### Surface energy and band gap for a set of films that contain fluorine

Below are the surface energy and band gap of 8 films that contain fluorine. The values come from PBEsol calculations done in the unnamed plane-wave code, not from measurement.

| crystal | crystal structure | film | surface energy (J/m²) | band gap (eV) |
|---|---|---|---|---|
| NaMgF3(001) | Pnma | 10.7 Å | 0.670 | 5.901 |
| HfNF(110) | half-Heusler | 9.1 Å | 1.164 | 3.132 |
| Sr2NF(001) | Fd-3m | 7.9 Å | 0.519 | 0.915 |
| Cs2NF(100) | Imm2 | 3.7 Å | 0.041 | 0.000 |
| Cs2SiF6(110) | Fm-3m | 6.3 Å | 0.150 | 6.515 |
| RbSbF6(11-20) | R-3 | 3.9 Å | 0.077 | 5.600 |
| Co2NF(010) | C2/m | 8.5 Å | 0.382 | 0.000 |
| La2SeNF(110) | C2/m | 15.1 Å | 0.883 | 2.082 |

At the top of the range in surface energy sits HfNF(110) with 1.164 J/m², and at the bottom Cs2NF(100) with 0.041 J/m². We see no clear connection between the surface energy and the band gap among these crystals.